**Maximum shift of a host atom and maximum gap near the Fermi level of point defects in crystals that contain gallium**

The maximum shift of a host atom and maximum gap near the Fermi level below were calculated for 9 point defects in crystals that contain gallium with PBEsol, using VASP.

```
crystal     crystal structure                                             defect  max. shift of a host atom (Å)  max. gap near the Fermi level (eV)
AlGaO3                    R-3                Al-on-Ga antisite, cell of 40 atoms                            0.1                               4.151
Al3Ga2BN6                P31m                Al-on-Ga antisite, cell of 36 atoms                            0.1                               3.494
AlGaIn2O6                  R3  Al-on-In antisite (site 1 of 2), cell of 40 atoms                            0.2                               2.130
ScGaN2                   R-3m                Ga-on-Sc antisite, cell of 28 atoms                            0.1                               1.668
GaIn3O6                    R3                In-on-Ga antisite, cell of 40 atoms                            0.2                               1.360
GaInP2                   P3m1                       In vacancy, cell of 35 atoms                            0.5                               0.553
GaInN2                  P-4m2                 N-on-Ga antisite, cell of 32 atoms                            0.4                               0.515
Al2GaIn2P5                 Cm         In vacancy (site 2 of 2), cell of 29 atoms                            0.8                               0.370
Ga5Sb2AsP2                 Cm  As-on-Sb antisite (site 1 of 2), cell of 30 atoms                            0.2                               0.308
```

The Al-on-Ga antisite in AlGaO3 tops the table in maximum gap near the Fermi level with 4.151 eV, while the As-on-Sb antisite in Ga5Sb2AsP2 is at the bottom with 0.308 eV. On the whole, the maximum shift of a host atom is smaller where the maximum gap near the Fermi level is larger. Compare the In vacancy in GaInP2 and the As-on-Sb antisite in Ga5Sb2AsP2: the maximum gap near the Fermi level of the In vacancy in GaInP2 is larger (0.553 eV against 0.308 eV), but its maximum shift of a host atom is larger (0.5 Å against 0.2 Å). Averaged over the 3 crystals that contain phosphorus, the maximum gap near the Fermi level is 0.410 eV. For the others it is 2.220 eV.